Table of mean nearest-neighbour distance and surface energy: films with (11-20) faces

Each of the 9 films with (11-20) faces below was calculated with MEAM in LAMMPS, and the table gives the resulting mean nearest-neighbour distance and surface energy.

```
crystal       crystal structure    film  mean nearest-neighbour distance (Å)  surface energy (J/m²)
Ni2Pd(11-20)              P-3m1   6.6 Å                                2.471                   1.72
Pt(11-20)                   hcp   6.9 Å                                2.592                   1.92
CoCu(11-20)             WC type   7.4 Å                                2.429                   1.69
Co2Pd(11-20)          CdI2 type   6.6 Å                                2.443                   2.07
CoPt(11-20)             WC type   6.7 Å                                2.566                   2.31
FePd(11-20)                R-3m   5.3 Å                                2.576                   2.01
CuPt(11-20)                R-3m   8.2 Å                                2.553                   1.96
TiAl(11-20)             WC type  10.1 Å                                2.766                   1.79
FeCo(11-20)             WC type   8.7 Å                                2.432                   2.30
```

The surface energy is highest for CoPt(11-20) (2.31 J/m²) and lowest for CoCu(11-20) (1.69 J/m²). Knowing the surface energy of a crystal in this set says little about its mean nearest-neighbour distance. The 4 crystals that contain cobalt have a mean surface energy of 2.09 J/m², the others one of 1.88 J/m².